The table lists the maximum gap near the Fermi level and maximum atomic spin moment of 7 point defects in crystals that contain oxygen, calculated with DD-r2SCANH in VASP 6.6.1. The crystal structures had been relaxed beforehand with HSE06.

```
crystal	crystal structure	defect	max. gap near the Fermi level (eV)	max. spin moment of an atom (μB)
MgAl2O4	Cmcm	H-doped, cell of 70 atoms	5.3	0.09
HfSiO4	I4_1/amd	Ba-doped, cell of 48 atoms	6.1	0.27
Al4CO4	Cmc2_1	12.5% Pb	3.2	0.30
Sc6TeO12	R-3	Pb-doped, cell of 38 atoms	2.2	0.33
Ga4CdO7	C2/c	Ga vacancy (site 2 of 2), cell of 23 atoms	4.5	0.78
Al2O3	R-3c	Ag-doped, cell of 70 atoms	4.9	0.85
SiO2	P4_12_12	3.12% C	7.6	0.88
```

The maximum gap near the Fermi level and the maximum atomic spin moment show no clear relation in this table. At 7.6 eV, the maximum gap near the Fermi level of SiO2 with 3.12% C is the largest in the set. That of Pb-doped Sc6TeO12, 2.2 eV, is the smallest.